# Computed maximum atomic spin moment and formation energy of selected crystals of space group P-1 that contain oxygen

We report calculated maximum atomic spin moment and formation energy for 19 crystals of space group P-1 that contain oxygen. Calculations used PBE+U in VASP.

```
crystal      max. spin moment of an atom (μB)  formation energy (eV/atom)
V7ZnO12                                  1.89                      -2.262
La5MnOs3O16                              4.53                      -2.800
FeMoPbO5                                 3.71                      -1.800
BaV2P4O14                                1.89                      -2.868
CaV2P4O14                                1.91                      -2.845
Cs4CoGe2O7                               2.67                      -1.941
K2Fe2Sn2O7                               4.18                      -1.769
SrV2P4O14                                1.91                      -2.858
Rb2CrI6O18                               2.17                      -1.154
CrNi4Ag5O10                              3.04                      -0.896
CrCu2P2O8                                3.72                      -2.073
NiBiAsO5                                 1.80                      -1.653
NaMnP2O7                                 3.92                      -2.542
Sr2VRuO6                                 1.42                      -2.589
Cs2Fe2Ru2O7                              4.04                      -1.334
FeRuP6O18                                4.39                      -2.406
NbCr3O7                                  3.05                      -2.325
KCoAgO2                                  2.88                      -1.028
Cs2LaV2O7                                1.01                      -2.660
```

Within this table, formation energy does not follow maximum atomic spin moment in any evident way. For CrNi4Ag5O10 and NbCr3O7, maximum atomic spin moment agrees closely (3.04 μB against 3.05 μB), but formation energy does not (-0.896 eV/atom against -2.325 eV/atom).

Calculations of this type do not determine synthesisability. Several of the crystals considered may exist only on paper.